### Minimum direct gaps in crystals that contain bromine

For 7 crystals that contain bromine I computed the minimum direct gaps using MS2 as implemented in VASP 6.6.1. The values are collected below. Before these calculations I relaxed the structures with PBEsol. The mean atomic mass is not a result of the calculations. It follows directly from the formula.

```
crystal       structure  minimum direct gap (eV)  mean atomic mass (u)
CsPbI2Br         P4/mmm                      1.3                 134.8
YTlBr4             Cmmm                      3.1                 102.2
Rb2Ge2Br3Cl3      P-4m2                      0.5                  66.2
Cs2SnI5Br          I4mm                      0.5                 122.1
Na2Ge2Br3Cl3      P-4m2                      0.4                  53.7
AgBi2S3Br        P2_1/m                      1.4                 100.3
NaBr          rock salt                      5.0                  51.4
```

NaBr has the largest minimum direct gap in the table, 5.0 eV, and Na2Ge2Br3Cl3 the smallest, 0.4 eV. I see no clear relation between the mean atomic mass and the minimum direct gap in this table.